11 crystals of space group I4/m that contain nitrogen, each with its volume per atom and lattice parameter c. The numbers come from my PBEsol calculations in VASP 6.6.1.

```
crystal  volume per atom (Å³)  c (Å)
Sc4GaN5                 10.90   4.45
Hf4CrN5                 10.89   4.46
Nb4N5                   11.02   4.26
Sc4InN5                 11.47   4.50
Sc4AlN5                 10.69   4.43
V4N5                     8.85   3.96
ZrTi4N5                  9.87   4.30
TaNb4N5                 10.55   4.35
Nb4VN5                  10.16   4.32
HfTi4N5                  9.78   4.28
VW4N5                    9.92   4.22
```

A larger volume per atom tends to go with a larger lattice parameter c, though not in every case. Compare Nb4N5 and TaNb4N5. The volume per atom of Nb4N5 is larger (11.02 Å³ against 10.55 Å³), but its lattice parameter c, 4.26 Å, is smaller than that of TaNb4N5, 4.35 Å. The volume per atom is largest for Sc4InN5, with 11.47 Å³, and smallest for V4N5, with 8.85 Å³.